# Density of states near the Fermi level, maximum atomic spin moment and degree of spin polarisation near the Fermi level of crystals that contain nickel

We list below the density of states near the Fermi level, maximum atomic spin moment and degree of spin polarisation near the Fermi level of 8 crystals that contain nickel. None of these numbers is measured: all come from LDA calculations run in SIESTA 5.4.2. We did not relax the structures with the same method: that step had already been done with PBEsol.

\begin{tabular}{lrrr}
\hline
crystal & DOS within 0.2 eV of the Fermi level (states/eV per atom) & max. spin moment of an atom (μB) & degree of spin polarisation (\%) \\
\hline
FeNi (WC type) & 1.031 & 2.3 & 32.9 \\
TiCoNiRu (F-43m) & 1.010 & 1.6 & 45.0 \\
CoNiRu2 (P-6m2) & 1.155 & 0.8 & 7.5 \\
Al4Co4NiRu (P4/mmm) & 0.798 & 0.8 & 36.8 \\
FeNi (Pmmn) & 0.939 & 2.5 & 42.8 \\
Fe2CoNi (Cmcm) & 0.932 & 2.6 & 63.1 \\
MnNi2Pt (Pmm2) & 1.258 & 3.3 & 6.3 \\
Fe2CoNi5 (Pmmm) & 0.697 & 2.7 & 53.8 \\
\hline
\end{tabular}

Of all the crystals in the table, Fe2CoNi has the highest degree of spin polarisation near the Fermi level, 63.1 %, and MnNi2Pt the lowest, 6.3 %. The density of states near the Fermi level and the degree of spin polarisation near the Fermi level tend to move in opposite directions: crystals with a higher density of states near the Fermi level usually have a lower degree of spin polarisation near the Fermi level. One exception: TiCoNiRu has a higher density of states near the Fermi level than Al4Co4NiRu (1.010 states/eV per atom against 0.798 states/eV per atom), while its degree of spin polarisation near the Fermi level is higher (45.0 % against 36.8 %). Of the crystals in the table, 4 contain iron. Their mean degree of spin polarisation near the Fermi level is 48.1 %, while that of the others is 23.9 %.